## Lattice parameter a, band gap, density and formation energy of crystals of space group P3m1

The table below lists the lattice parameter a, band gap, density and formation energy of 6 crystals of space group P3m1, calculated with vdW-DF3-opt1 in Quantum ESPRESSO 7.5.

| crystal | a (Å) | band gap (eV) | density (g/cm³) | formation energy (eV/atom) |
|---|---|---|---|---|
| SrMg2AsP | 4.3378 | 1.33 | 3.40 | −1.03 |
| MgZrN2 | 3.2730 | 2.21 | 4.72 | −1.53 |
| InB2SbP2 | 3.6782 | 0.00 | 4.87 | 0.23 |
| PTeI | 3.9334 | 0.77 | 5.43 | −0.13 |
| SbTeI | 4.2554 | 0.75 | 5.88 | −0.40 |
| BiTeI | 4.3468 | 1.12 | 6.87 | −0.51 |

Of all entries, MgZrN2 has the largest band gap, at 2.21 eV, while InB2SbP2 has the smallest band gap, at 0.00 eV. A higher formation energy mostly goes together with a smaller band gap in this table. A counterexample is given by PTeI and SbTeI. Although PTeI has the higher formation energy (−0.13 eV/atom against −0.40 eV/atom), a larger band gap is obtained for it (0.77 eV against 0.75 eV). The mean band gap is 0.70 eV for the 3 crystals that contain phosphorus and 1.36 eV for all others in the table.